# Data set on crystals that contain gallium, with band gaps

For 11 crystals that contain gallium, band gaps were calculated with r2SCAN in VASP 6.6.1 and are given in the table. The crystal structures had been relaxed with PBEsol beforehand. The mean atomic mass was derived from the formula alone.

| crystal | mean atomic mass (u) | band gap (eV) |
|---|---|---|
| SrEuGa8 (C2/m) | 80 | 0.000 |
| AlGa2InBi2As2 (Pm) | 106 | 0.000 |
| Ga6Se7 (P2_1/m) | 75 | 0.000 |
| Ga2InAs3 (P3m1) | 80 | 0.283 |
| AlGaIn4N6 (P3m1) | 53 | 0.625 |
| AlGa2InAs4 (I-42m) | 73 | 0.999 |
| LiGaS2 (P3m1) | 35 | 1.076 |
| GaAgO2 (P6_3/mmc) | 52 | 1.131 |
| CsRbGa2BrCl5 (Imm2) | 61 | 1.308 |
| Ga2InBN4 (Cm) | 40 | 1.596 |
| AlGaInN3 (P2_1) | 42 | 2.149 |

In most pairs of crystals, the one with the higher mean atomic mass had the smaller band gap. Against this tendency, CsRbGa2BrCl5 had a higher mean atomic mass than LiGaS2 (61 u and 35 u) but a larger band gap (1.308 eV and 1.076 eV).